## Crystals that contain silver: densities of states near the Fermi level

In this experiment 12 crystals that contain silver were calculated with TPSS in VASP 6.6.1, and their densities of states near the Fermi level are set out below. Before these calculations, all structures were relaxed with PBEsol. The mean atomic mass is fixed by the composition and is not an outcome of the calculations.

```
crystal     structure  DOS within 0.2 eV of the Fermi level (states/eV per atom)  mean atomic mass (u)
Ag2Au3Sn         C2/m                                                      0.223                   154
Ag2AuSn          Ama2                                                      0.267                   133
Ag4AuPdSn2         Pm                                                      0.308                   122
AgPdSn8          C222                                                      0.387                   116
AlAgAu            R3m                                                      0.249                   111
SrZrAg2Sn2        R3m                                                      0.209                   105
AgMo          WC type                                                      0.724                   102
CuAg2Sn        Pmn2_1                                                      0.252                    99
Ag8S             Immm                                                      0.179                    99
GaNi3Ag3Bi       Pmm2                                                      0.538                    97
Al2Ni2CuAg       Amm2                                                      0.376                    57
AgSiB        P6_3/mmc                                                      0.144                    49
```

Ordering the crystals by mean atomic mass does not bring the density of states near the Fermi level into any recognisable order. AgMo shows the highest density of states near the Fermi level in the table (0.724 states/eV per atom), AgSiB the lowest (0.144 states/eV per atom).